Crystals of space group P4_2nm that contain fluorine compared by lattice parameter c, volume per atom and maximum atomic spin moment

Listed are 12 crystals of space group P4_2nm that contain fluorine together with their lattice parameter c, volume per atom and maximum atomic spin moment. The values were calculated in VASP with PBE+U.

```
crystal   c (Å)  volume per atom (Å³)  max. spin moment of an atom (μB)
NaCoPtF6  10.10                  13.4                              2.76
LiCoRhF6   9.40                  11.6                              2.79
NaMnCoF6   9.76                  12.7                              3.88
NaCrHgF6  10.21                  14.7                              2.92
NaVPtF6   10.09                  14.0                              1.84
ZnFeCuF6   9.86                  12.2                              3.93
VNiCuF6    9.61                  12.3                              2.20
NaFeRhF6   9.83                  13.2                              3.79
VCuAgF6    9.97                  13.7                              1.84
LiMnCuF6   9.56                  11.4                              3.92
NaCoRhF6   9.72                  12.8                              2.79
VMnAuF6   10.16                  14.7                              4.68
```

At the upper end of the lattice parameter c values stands NaCrHgF6, with 10.21 Å. At the lower end stands LiCoRhF6, with 9.40 Å. Crystals with a larger volume per atom tend, on the whole, to have a larger lattice parameter c as well. An exception is NaCoRhF6 compared with ZnFeCuF6: its volume per atom is larger, 12.8 Å³ against 12.2 Å³, yet its lattice parameter c, 9.72 Å, is smaller than the 9.86 Å of ZnFeCuF6. Averaged over the 3 crystals that contain rhodium, the lattice parameter c is 9.65 Å. For the others it is 9.92 Å.